The band gap and formation energy of 13 crystals of space group R3m that contain selenium appear in the table that follows. They come from calculations with PBEsol, carried out in SIESTA 5.4.2. The mean atomic mass is not a result of the calculations. It follows directly from the chemical formula.

```
crystal,mean atomic mass (u),band gap (eV),formation energy (eV/atom)
GeSb2Te3Se,111.13,0.000,-0.028
Al4TeSeC2,42.32,0.000,-0.075
Hg4Te3Se,158.02,0.000,-0.179
ZnHg7Te5Se3,146.53,0.000,-0.189
Cd2Hg6Te6SeS,144.06,0.000,-0.209
Cd2Cu3Se2S3,66.96,0.000,-0.222
NiSe,68.83,0.000,-0.239
MnCoSeS,56.23,0.000,-0.300
Zn4Te3Se,90.41,0.721,-0.336
Cd4Te3Se,113.93,0.383,-0.357
Zn2TeSe,84.33,0.567,-0.408
ScSbSe3,80.73,0.650,-0.518
VTl3Se3S,116.63,1.432,-0.567
```

The highest formation energy in the table belongs to GeSb2Te3Se, at -0.028 eV/atom, and the lowest to VTl3Se3S, at -0.567 eV/atom. The formation energy and the band gap broadly move in opposite directions: the crystals with a higher formation energy are, for the most part, those with a smaller band gap. This does not hold for every pair. Although the formation energy of Zn4Te3Se (-0.336 eV/atom) is higher than that of Zn2TeSe (-0.408 eV/atom), the band gap of Zn4Te3Se is larger: 0.721 eV against 0.567 eV. Band gaps obtained with PBEsol tend to be smaller than the measured gaps.